Computed substitution energy and distance to the site's neighbours of zirconium-doped crystals

Calculated substitution energy and distance to the site's neighbours of 11 zirconium-doped crystals are collected in the table. All values were obtained with r2SCAN in the unnamed code.

| crystal | crystal structure | defect | substitution energy (eV) | mean distance to neighbours (Å) |
|---|---|---|---|---|
| Ti2In5 | P4/mbm | Zr-doped, cell of 28 atoms | -0.37 | 3.057 |
| Ta3Au | Pm-3n | Zr-doped, cell of 32 atoms | -0.34 | 3.064 |
| NaCu2 | cubic Laves | Zr-doped, cell of 24 atoms | -0.30 | 2.960 |
| TiTaSi4 | Amm2 | Zr-doped, cell of 30 atoms | 0.00 | 2.724 |
| HfB2 | P6/mmm | Zr-doped, cell of 24 atoms | 0.02 | 2.524 |
| HfTi4N5 | R-3m | Zr-doped, cell of 40 atoms | 0.03 | 2.236 |
| TiIr3 | Cu3Au type | Zr-doped, cell of 32 atoms | 0.08 | 2.777 |
| TiAl | P4/mmm | Zr-doped, cell of 32 atoms | 0.09 | 2.888 |
| Nb2O5 | C2/c | Zr-doped, cell of 28 atoms | 0.61 | 2.100 |
| TiW7 | P2/m | Zr-doped, cell of 32 atoms | 0.88 | 2.788 |
| Ba2LaTaO6 | R-3 | Zr-doped, cell of 40 atoms | 1.81 | 2.093 |

The distance to the site's neighbours mostly decreases as the substitution energy increases. The trend does not hold for Zr-doped TiW7 and Zr-doped HfTi4N5. Although the substitution energy of Zr-doped TiW7 is higher (0.88 eV compared with 0.03 eV), its distance to the site's neighbours is larger, at 2.788 Å against 2.236 Å. Zr-doped Ta3Au has the largest distance to the site's neighbours in the table, and Zr-doped Ba2LaTaO6 has the smallest distance to the site's neighbours. Defect energies are for neutral defects, with atoms exchanged with the pure elements.